The volume per atom, minimum direct gap and density tabulated here were calculated for 14 crystals of space group P3m1. The calculations used PBE+D3(BJ) and were run in GPAW. The mean atomic mass is not a calculated result but follows directly from the chemical formula.

| crystal | mean atomic mass (u) | volume per atom (Å³) | minimum direct gap (eV) | density (g/cm³) |
|---|---|---|---|---|
| Ga8SeS7 | 53.8 | 22.1 | 1.4 | 4.0 |
| Al2GaAs3 | 58.1 | 22.9 | 1.2 | 4.2 |
| Ga2AsP | 61.3 | 21.9 | 0.9 | 4.7 |
| Zn2SeS | 60.4 | 21.0 | 1.5 | 4.8 |
| Ga6In2Se5S3 | 71.2 | 24.6 | 0.8 | 4.8 |
| Sn5Se2S8 | 67.2 | 23.0 | 1.1 | 4.8 |
| Cd3SeS2 | 80.1 | 26.1 | 0.7 | 5.1 |
| ZrSn3Se4S4 | 74.3 | 23.8 | 0.8 | 5.2 |
| ZrPI | 83.0 | 26.3 | 1.7 | 5.3 |
| AlGa2InTe4 | 99.0 | 31.2 | 0.6 | 5.3 |
| ZnBeTeSe | 70.2 | 22.1 | 1.4 | 5.3 |
| ScInO3 | 41.6 | 12.9 | 1.2 | 5.3 |
| Mo4TeSeS6 | 65.2 | 18.3 | 0.9 | 5.9 |
| ZnPbI4 | 130.0 | 36.0 | 2.0 | 6.0 |

Taken as a whole, the table suggests that a larger volume per atom usually accompanies a higher mean atomic mass. One departure from the trend involves Mo4TeSeS6 and Ga8SeS7. The mean atomic mass is 65.2 u for Mo4TeSeS6 and 53.8 u for Ga8SeS7, whereas the volume per atom is 18.3 Å³ and 22.1 Å³ respectively, so the volume per atom of Mo4TeSeS6 is smaller despite its higher mean atomic mass. In terms of volume per atom, ZnPbI4 (36.0 Å³) and ScInO3 (12.9 Å³) mark the two ends of the range.